Calculated distance to the site's neighbours, density of states near the Fermi level and change in volume per atom of point defects in crystals that contain carbon

For 17 point defects in crystals that contain carbon, the table gives the distance to the site's neighbours, density of states near the Fermi level and change in volume per atom as calculated with PBE in Quantum ESPRESSO 7.5.

```json
[
  {"crystal": "Hf5NbC2N4", "crystal structure": "P-3m1", "defect": "20% Zr", "mean distance to neighbours (Å)": 2.32, "DOS within 0.4 eV of the Fermi level (states/eV per atom)": 0.30, "change in volume (%)": 0.56},
  {"crystal": "ZrTaC2", "crystal structure": "P4/mmm", "defect": "Mo-doped, −1.6% biaxial strain in the (001) plane, cell of 32 atoms", "mean distance to neighbours (Å)": 2.30, "DOS within 0.4 eV of the Fermi level (states/eV per atom)": 0.26, "change in volume (%)": -0.16},
  {"crystal": "Ta6CN2", "crystal structure": "P-31m", "defect": "S-doped, cell of 27 atoms", "mean distance to neighbours (Å)": 2.33, "DOS within 0.4 eV of the Fermi level (states/eV per atom)": 0.36, "change in volume (%)": 3.12},
  {"crystal": "HfNbAlC", "crystal structure": "P-3m1", "defect": "B-doped, cell of 32 atoms", "mean distance to neighbours (Å)": 2.24, "DOS within 0.4 eV of the Fermi level (states/eV per atom)": 0.35, "change in volume (%)": 0.59},
  {"crystal": "Si4GeC3", "crystal structure": "P-43m", "defect": "N-doped, cell of 32 atoms", "mean distance to neighbours (Å)": 1.94, "DOS within 0.4 eV of the Fermi level (states/eV per atom)": 0.05, "change in volume (%)": -5.79},
  {"crystal": "V2CN", "crystal structure": "P4/mmm", "defect": "B-doped, cell of 32 atoms", "mean distance to neighbours (Å)": 2.12, "DOS within 0.4 eV of the Fermi level (states/eV per atom)": 0.67, "change in volume (%)": 0.51},
  {"crystal": "MgZrCu2C2", "crystal structure": "P4/mmm", "defect": "12.5% N", "mean distance to neighbours (Å)": 1.90, "DOS within 0.4 eV of the Fermi level (states/eV per atom)": 0.45, "change in volume (%)": -0.77},
  {"crystal": "Nb3W3C5", "crystal structure": "Cm", "defect": "20% B", "mean distance to neighbours (Å)": 2.22, "DOS within 0.4 eV of the Fermi level (states/eV per atom)": 0.40, "change in volume (%)": 1.20},
  {"crystal": "Nb4AlC3", "crystal structure": "P6_3/mmc", "defect": "12.5% Hf", "mean distance to neighbours (Å)": 2.23, "DOS within 0.4 eV of the Fermi level (states/eV per atom)": 0.25, "change in volume (%)": 1.33},
  {"crystal": "Ti8C5", "crystal structure": "R-3m", "defect": "20% P", "mean distance to neighbours (Å)": 2.37, "DOS within 0.4 eV of the Fermi level (states/eV per atom)": 0.51, "change in volume (%)": 10.22},
  {"crystal": "NbSi2C3", "crystal structure": "R3", "defect": "N-doped, cell of 24 atoms", "mean distance to neighbours (Å)": 1.96, "DOS within 0.4 eV of the Fermi level (states/eV per atom)": 0.30, "change in volume (%)": -0.86},
  {"crystal": "Ti2C", "crystal structure": "R-3m", "defect": "B-doped, cell of 36 atoms", "mean distance to neighbours (Å)": 2.17, "DOS within 0.4 eV of the Fermi level (states/eV per atom)": 0.64, "change in volume (%)": 0.59},
  {"crystal": "TaVC", "crystal structure": "P3m1", "defect": "N-doped, cell of 27 atoms", "mean distance to neighbours (Å)": 2.11, "DOS within 0.4 eV of the Fermi level (states/eV per atom)": 0.48, "change in volume (%)": -0.43},
  {"crystal": "ZrTa4C5", "crystal structure": "R-3m", "defect": "25% W", "mean distance to neighbours (Å)": 2.21, "DOS within 0.4 eV of the Fermi level (states/eV per atom)": 0.34, "change in volume (%)": -1.33},
  {"crystal": "HfNbC2", "crystal structure": "R-3m", "defect": "N-doped, cell of 28 atoms", "mean distance to neighbours (Å)": 2.30, "DOS within 0.4 eV of the Fermi level (states/eV per atom)": 0.31, "change in volume (%)": -0.31},
  {"crystal": "Zr3CN", "crystal structure": "R3c", "defect": "25% S", "mean distance to neighbours (Å)": 2.48, "DOS within 0.4 eV of the Fermi level (states/eV per atom)": 0.55, "change in volume (%)": 3.40},
  {"crystal": "Hf3CN2", "crystal structure": "P-3m1", "defect": "8.33% Zr, +0.8% biaxial strain in the (0001) plane", "mean distance to neighbours (Å)": 2.31, "DOS within 0.4 eV of the Fermi level (states/eV per atom)": 0.28, "change in volume (%)": 0.13}
]
```

The distance to the site's neighbours ranges from 1.90 Å for MgZrCu2C2 with 12.5% N to 2.48 Å for Zr3CN with 25% S. Crystals with a larger change in volume per atom tend to have a larger distance to the site's neighbours as well, although the trend is not strict. The tendency does not hold for B-doped Ti2C and N-doped HfNbC2. With a change in volume per atom of 0.59 %, B-doped Ti2C exceeds N-doped HfNbC2 (-0.31 %) in this respect, but its distance to the site's neighbours of 2.17 Å is smaller than that of N-doped HfNbC2, which is 2.30 Å. The mean distance to the site's neighbours is 2.31 Å among the 5 crystals that contain nitrogen and 2.16 Å among the others.